**Density, effective electron mass, mean nearest-neighbour distance and band gap of crystals that contain scandium**

Calculated density, effective electron mass, mean nearest-neighbour distance and band gap of 12 crystals that contain scandium. Method r2SCAN, program VASP.

```
crystal      structure  density (g/cm³)  electron mass (mₑ)  mean nearest-neighbour distance (Å)  band gap (eV)
Sc2AlGaSe6          Cm            4.652                 0.3                               2.5191            0.6
Sc3C2I           P-3m1            4.618                 0.5                               2.4375            0.6
Sc4GaN5           R-3m            4.801                 0.3                               2.2203            0.7
Sc2ZnS4         spinel            3.254                 0.3                               2.4185            0.9
Y2ScGaN4          R-3m            5.783                 0.3                               2.2920            1.0
Y2Sc2AlInN6       P2/m            5.537                 0.4                               2.2649            1.2
ScInN2            Amm2            6.440                 0.4                               2.2622            1.2
ScInAg2S4       P222_1            4.289                 0.3                               2.4826            1.7
YScC3N6             Cm            3.229                 0.9                               1.4121            2.4
ScAl3N4          P-43m            3.315                 0.7                               1.9330            3.7
Sc3AlO6            R-3            3.914                 2.5                               1.9900            4.6
LuScSi2O7         C2/c            4.841                 2.9                               1.7208            5.0
```

On the whole, the larger the mean nearest-neighbour distance, the smaller the effective electron mass. Sc3C2I and Sc4GaN5 go against this. Sc3C2I has the larger mean nearest-neighbour distance (2.4375 Å against 2.2203 Å) but a larger effective electron mass (0.5 mₑ against 0.3 mₑ).